Here we look at 13 point defects in crystals that contain sulfur. For each of them the table gives the outward shift of the neighbours and maximum shift of a host atom, calculated with Stillinger-Weber in LAMMPS.

| crystal | crystal structure | defect | mean outward shift of neighbours (Å) | max. shift of a host atom (Å) |
|---|---|---|---|---|
| Zn5TeSeS3 | R3m | S vacancy (site 3 of 3), cell of 29 atoms | -0.41 | 1.37 |
| Zn3Cd3SeS5 | P3m1 | Zn vacancy (site 3 of 3), cell of 35 atoms | -0.20 | 0.66 |
| Zn2Hg2Te3S | Pm | Te vacancy (site 2 of 3), cell of 31 atoms | -0.29 | 0.61 |
| Zn3Cd3Se2S4 | P3m1 | Zn vacancy (site 3 of 3), cell of 35 atoms | -0.41 | 0.42 |
| Zn5Se4S | R3m | Zn vacancy (site 5 of 5), cell of 29 atoms | -0.36 | 0.38 |
| Zn5CdSeS5 | P3m1 | S vacancy (site 5 of 5), cell of 35 atoms | -0.27 | 0.30 |
| ZnCdHgS3 | P3m1 | Hg-on-Zn antisite, +2% biaxial strain in the (0001) plane, cell of 24 atoms | 0.14 | 0.19 |
| ZnS | zinc blende | Zn-on-S antisite, cell of 32 atoms | 0.14 | 0.14 |
| Zn7HgSe2S6 | Cm | S vacancy (site 6 of 6), cell of 31 atoms | 0.03 | 0.10 |
| Zn3Se2S | P3m1 | S-on-Se antisite (site 1 of 2), cell of 24 atoms | -0.07 | 0.09 |
| Zn3Cd2Te2S3 | R3m | S vacancy (site 2 of 3), cell of 29 atoms | 0.01 | 0.01 |
| WMoS4 | – | W-on-Mo antisite, sheet, cell of 36 atoms | 0.01 | 0.01 |
| CdS | wurtzite | S vacancy, cell of 35 atoms | 0.00 | 0.00 |

The mean outward shift of the neighbours is -0.24 Å for the 7 crystals that contain selenium, and 0.00 Å for those that do not. The maximum shift of a host atom and the outward shift of the neighbours tend to move in opposite directions: where the maximum shift of a host atom is larger, the outward shift of the neighbours is mostly smaller. We should not read too much into this tendency. For the Hg-on-Zn antisite in ZnCdHgS3 the maximum shift of a host atom is 0.19 Å and for the S vacancy in CdS it is 0.00 Å, so the Hg-on-Zn antisite in ZnCdHgS3 has the larger maximum shift of a host atom. Its outward shift of the neighbours, however, is larger, at 0.14 Å against 0.00 Å.